**Calculated band gaps of crystals of space group R3m**

The following table contains the band gaps of 9 crystals of space group R3m. None of the values are measured. They were obtained from calculations with LDA (VWN) in FLEUR. Structural relaxation was done separately, with PBE, before the properties were calculated. While the other quantities were calculated, the mean atomic mass is obtained simply from the formula.

```json
[
  {"crystal": "In5As2P3", "mean atomic mass (u)": 82, "band gap (eV)": 0.000},
  {"crystal": "GaBSb2", "mean atomic mass (u)": 81, "band gap (eV)": 0.000},
  {"crystal": "ZnInTlO4", "mean atomic mass (u)": 64, "band gap (eV)": 0.000},
  {"crystal": "HfSiC2", "mean atomic mass (u)": 58, "band gap (eV)": 1.180},
  {"crystal": "Si6GeSn", "mean atomic mass (u)": 45, "band gap (eV)": 0.207},
  {"crystal": "Si6SnC", "mean atomic mass (u)": 37, "band gap (eV)": 0.000},
  {"crystal": "ZrSiC2", "mean atomic mass (u)": 36, "band gap (eV)": 0.941},
  {"crystal": "GaAlN2", "mean atomic mass (u)": 31, "band gap (eV)": 2.549},
  {"crystal": "TiSiC2", "mean atomic mass (u)": 25, "band gap (eV)": 1.208}
]
```

No simple trend appears in the series TiSiC2 1.208 eV, ZrSiC2 0.941 eV, HfSiC2 1.180 eV. A single element moves down its group, yet the band gap goes up at some steps and down at others. Crystals with a higher mean atomic mass tend to have a smaller band gap, although the relation is not strict. Not every pair follows this rule. With 58 u against 37 u, HfSiC2 has a higher mean atomic mass than Si6SnC, but its band gap is larger: 1.180 eV compared with 0.000 eV.